Calculated elastic constant C13 and Young's modulus of crystals that contain germanium

For each of 7 crystals that contain germanium, the table gives the elastic constant C13 and Young's modulus as calculated with HSE06 in VASP 6.6.1.

```
crystal     structure  C13 (GPa)  Young's modulus (GPa)
Hf2SiGeO8       I-4m2      154.2                 277.96
SiGeSn2O8       I-4m2      153.0                 231.47
ZrHfSiGeO8      I-4m2      152.9                 267.27
ZrSiGeSnO8      I-4m2      152.3                 243.17
Zr2SiGeO8       I-4m2      152.1                 257.44
CdGeP2          I-42d       58.1                 102.07
SiGe           P6_3mc       29.9                 154.39
```

Crystals with a higher Young's modulus tend to have a higher elastic constant C13 as well. One departure from the tendency involves Zr2SiGeO8 and SiGeSn2O8. Although Zr2SiGeO8 has the higher Young's modulus of the two, at 257.44 GPa against 231.47 GPa, its elastic constant C13 of 152.1 GPa is lower than the 153.0 GPa of SiGeSn2O8.